We calculate the density and mean nearest-neighbour distance of 11 crystals that contain germanium. We use PET-OMat-S+D3(BJ) and run the calculations in UPET. The table below shows the results. We list the mean atomic mass for comparison. It comes from the formula, not from the calculations.

| crystal | density (g/cm³) | mean atomic mass (u) | mean nearest-neighbour distance (Å) |
|---|---|---|---|
| GeO2 (P6_222) | 3.50 | 34.9 | 1.7457 |
| CoGe (P2_13) | 9.09 | 65.8 | 2.3673 |
| Ge3Sn3N8 (Pm) | 5.69 | 49.0 | 1.9036 |
| Si3Ge4Pb (Amm2) | 5.11 | 72.7 | 2.4378 |
| Cd2GeSnP4 (Fmm2) | 4.73 | 67.5 | 2.4219 |
| Ca2TiGeN4 (I-4) | 3.88 | 32.1 | 2.0164 |
| Si4GeSnO12 (C2) | 3.40 | 27.5 | 1.6553 |
| SiGe3O8 (R-3) | 6.10 | 31.2 | 1.8544 |
| Si5GeN8 (I-4) | 3.90 | 23.2 | 1.7481 |
| SiGe2Sn (Cm) | 4.89 | 73.0 | 2.4644 |
| Al2Ge4O11 (P-1) | 3.64 | 30.6 | 1.7516 |

The mean nearest-neighbour distance ranges from 1.6553 Å for Si4GeSnO12 to 2.4644 Å for SiGe2Sn. The mean atomic mass and the mean nearest-neighbour distance tend to rise together. A higher mean atomic mass usually goes with a larger mean nearest-neighbour distance. An exception is GeO2 against SiGe3O8: GeO2 has the higher mean atomic mass of the two (34.9 u against 31.2 u), yet its mean nearest-neighbour distance of 1.7457 Å is smaller than that of SiGe3O8 (1.8544 Å).

We cannot tell from these calculations whether all the crystals can be made. Some of them are so far only on paper.